Table contents: c-axis thermal expansion coefficient at 300 K, shear modulus and elastic constant C33 of 7 crystals of three elements, from PBEsol calculations performed with VASP.

| crystal | c-axis thermal expansion coefficient at 300 K (×10⁻⁶/K) | shear modulus (GPa) | C33 (GPa) |
|---|---|---|---|
| KCuTe (P6_3/mmc) | 46.86 | 20.56 | 36.5 |
| B3AsN2 (I-4m2) | 3.35 | 221.12 | 520.5 |
| KCdBi (P4/nmm) | 30.79 | 10.73 | 32.0 |
| TiTaC2 (R-3m) | 5.76 | 219.65 | 549.7 |
| CaHgO2 (R-3m) | 2.65 | 17.54 | 256.2 |
| HfSnSe (P4/nmm) | 7.10 | 55.89 | 234.6 |
| ZrBeSi (P6_3/mmc) | 8.49 | 122.57 | 237.0 |

TiTaC2 has the highest elastic constant C33 in the table (549.7 GPa), and KCdBi has the lowest elastic constant C33 (32.0 GPa). In most cases the elastic constant C33 is lower where the c-axis thermal expansion coefficient at 300 K is larger. TiTaC2 deviates from this trend: its c-axis thermal expansion coefficient at 300 K (5.76 ×10⁻⁶/K) exceeds that of CaHgO2 (2.65 ×10⁻⁶/K), yet its elastic constant C33 (549.7 GPa) is higher than that of CaHgO2 (256.2 GPa).